The density of states near the Fermi level and Fermi velocity of crystals of the Cu3Au type from calculations

Below, the table shows the density of states near the Fermi level and Fermi velocity of 10 crystals of the Cu3Au type, as we calculate them with LDA in FLEUR. The calculations use crystal structures that we relax beforehand with r2SCAN. The column for mean atomic mass needs no calculation, since the formula alone determines it.

| crystal | mean atomic mass (u) | DOS within 0.2 eV of the Fermi level (states/eV per atom) | mean Fermi velocity (×10⁵ m/s) |
|---|---|---|---|
| V3Cu | 54 | 1.6 | 2.40 |
| V3Ag | 65 | 1.7 | 2.38 |
| Pt3Sn | 176 | 0.3 | 3.10 |
| HfIr3 | 189 | 0.7 | 4.99 |
| HfPd3 | 124 | 0.3 | 2.75 |
| V3Au | 87 | 1.7 | 2.58 |
| Fe3As | 61 | 1.4 | 2.27 |
| HfRu3 | 120 | 1.2 | 4.35 |
| FePd3 | 94 | 1.1 | 2.61 |
| TaMo3 | 117 | 1.6 | 3.41 |

The mean atomic mass and the Fermi velocity mostly rise together: a higher mean atomic mass usually comes with a higher Fermi velocity. The trend breaks for Pt3Sn and HfRu3. Although the mean atomic mass of Pt3Sn is higher (176 u, compared with 120 u for HfRu3), the Fermi velocity of Pt3Sn is lower (3.10 ×10⁵ m/s, compared with 4.35 ×10⁵ m/s).

Of all the crystals here, HfIr3 shows the highest Fermi velocity, at 4.99 ×10⁵ m/s, while Fe3As shows the lowest Fermi velocity, at 2.27 ×10⁵ m/s. For the Fermi velocity, we find a mean of 4.03 ×10⁵ m/s among the 3 crystals that contain hafnium and a mean of 2.68 ×10⁵ m/s among the others.